Crystals that contain oxygen, calculated band gap and effective electron mass

Calculated band gap and effective electron mass of 8 crystals that contain oxygen (GLLB-SC, GPAW 26.7.0). Before these calculations, each structure was relaxed with PBEsol. The mean atomic mass column comes from the formula alone.

```
crystal          structure  band gap (eV)  electron mass (mₑ)  mean atomic mass (u)
ZrPbSeO2            P4/mmm           1.87                0.16                 81.88
Pb2P2O7             P2_1/c           6.37                0.88                 53.49
CaSb2O6              P-31m           5.59                0.50                 42.18
CaSnO3    cubic perovskite           4.03                0.27                 41.36
ZrGeO4               P-4m2           2.84                0.33                 37.98
MgGeO3                 R-3           6.72                0.41                 28.99
SiGeN2O                 Cm           5.87                0.46                 28.95
SiGeO4                Cmmm           5.36                0.38                 27.45
```

Crystals with a larger effective electron mass mostly have a larger band gap. Compared with MgGeO3, CaSb2O6 has the larger effective electron mass (0.50 mₑ against 0.41 mₑ), yet its band gap of 5.59 eV is smaller than the 6.72 eV of MgGeO3. The effective electron mass is largest for Pb2P2O7 (0.88 mₑ) and smallest for ZrPbSeO2 (0.16 mₑ).